Point defects in crystals that contain vanadium: change in volume per atom and distance to the site's neighbours

For 10 point defects in crystals that contain vanadium, the change in volume per atom and distance to the site's neighbours were calculated with PET-MAD-S 1.6. The calculations were run in UPET, and the results are collected in the table.

| crystal | crystal structure | defect | change in volume (%) | mean distance to neighbours (Å) |
|---|---|---|---|---|
| VIr3 | I4/mmm | Ag-doped, cell of 32 atoms | 0.53 | 2.7558 |
| VGaC2 | P3m1 | Hg-doped, cell of 32 atoms | 1.05 | 2.5988 |
| VMo3N4 | P-3m1 | 25% F, −1% biaxial strain in the (0001) plane | 27.19 | 2.4859 |
| VO | rock salt | Mo-doped, cell of 32 atoms | 4.61 | 2.3946 |
| HfTi4VN6 | P3m1 | 16.7% O | 0.82 | 2.2086 |
| Ta2NbVN4 | P3m1 | 25% W | -0.34 | 2.1660 |
| TiV7Al4C4 | Pm | 14.3% Nb | 3.03 | 2.1606 |
| Zr2VN3 | P-3m1 | C-doped, cell of 24 atoms | 0.65 | 2.1450 |
| VMoC | Cm | 25% Nb, +1% biaxial strain in the (11-20) plane | 1.84 | 2.1299 |
| V2N | P-31m | O-doped, cell of 27 atoms | 0.03 | 2.0126 |

For VMo3N4 with 25% F, a change in volume per atom of 27.19 % is calculated, which is the largest in the table. The smallest change in volume per atom is that of Ta2NbVN4 with 25% W, -0.34 %. In this table, distance to the site's neighbours and change in volume per atom do not appear to be related in any clear way.